### Data for crystals of space group P6_3/mmc: minimum direct gap and density

This table contains calculated minimum direct gap and density for 9 crystals of space group P6_3/mmc. Method: PBE. Code: VASP 6.6.1. The volumes obtained with PBE usually exceed measured volumes slightly, which makes the densities slightly too low.

```
crystal  minimum direct gap (eV)  density (g/cm³)
Na2Te                      0.962             3.41
KCl                        4.706             1.55
LaGaO3                     2.551             5.89
NaCl                       4.745             1.74
RbCl                       4.517             2.18
AlN                        3.223             3.42
NaNbS2                     1.356             4.13
NaGaO2                     1.315             4.04
CO2                        3.753             2.29
```

A higher density mostly goes with a smaller minimum direct gap in these crystals. A deviation: LaGaO3 has density 5.89 g/cm³ and minimum direct gap 2.551 eV, while Na2Te has density 3.41 g/cm³ and minimum direct gap 0.962 eV. Although the density of LaGaO3 is higher, its minimum direct gap is larger. Although Na2Te and AlN nearly agree in density, at 3.41 g/cm³ and 3.42 g/cm³, their values of minimum direct gap are distinct: 0.962 eV and 3.223 eV. The minimum direct gap decreases steadily down the group: NaCl 4.745 eV, KCl 4.706 eV, RbCl 4.517 eV.